**Elastic constant C11 and Debye temperature of crystals that contain niobium: Calculated Values**

For 18 crystals that contain niobium, the elastic constant C11 and Debye temperature were calculated with PET-OMat-S using UPET 0.3.1, and the table gives the results.

| crystal | structure | C11 (GPa) | elastic Debye temperature (K) |
|---|---|---|---|
| TaNb3N4 | P-6m2 | 556 | 634.55 |
| ZrNbCN | I4_1md | 547 | 667.40 |
| Ta4NbC5 | R-3m | 531 | 543.16 |
| HfTaNb2C4 | R3m | 493 | 586.67 |
| Nb2SiN3 | P-3m1 | 492 | 710.44 |
| HfTaNb2N4 | P4mm | 471 | 463.65 |
| ZrTi3NbN5 | I4mm | 446 | 705.45 |
| NbCoB | P-62m | 416 | 609.85 |
| NbMo3 | Fm-3m | 402 | 405.90 |
| HfNb6N7 | R-3m | 386 | 488.79 |
| NbMoSi | P-62m | 361 | 506.10 |
| TaNbW2 | P4/mmm | 308 | 257.60 |
| NbNiWSi6 | I4mm | 280 | 476.99 |
| TaNbMo | P3m1 | 272 | 270.51 |
| Nb8Ni2SiSb | P422 | 253 | 382.86 |
| NbGaPt | half-Heusler | 208 | 293.74 |
| Nb2BiAsS4 | P-3m1 | 145 | 272.19 |
| NbCu3Se4 | I-42m | 78 | 193.86 |

- In most pairs, the crystal with the higher Debye temperature also has the higher elastic constant C11.
- Compare ZrTi3NbN5 with Ta4NbC5: the Debye temperature is 705.45 K against 543.16 K, while the elastic constant C11 is 446 GPa against 531 GPa, so ZrTi3NbN5 has the lower elastic constant C11 despite the higher Debye temperature.
- Averaged over the 6 crystals that contain nitrogen, the Debye temperature is 611.71 K, against 399.95 K for the rest.
- At 710.44 K, the Debye temperature of Nb2SiN3 is the highest in the set, and at 193.86 K, that of NbCu3Se4 is the lowest.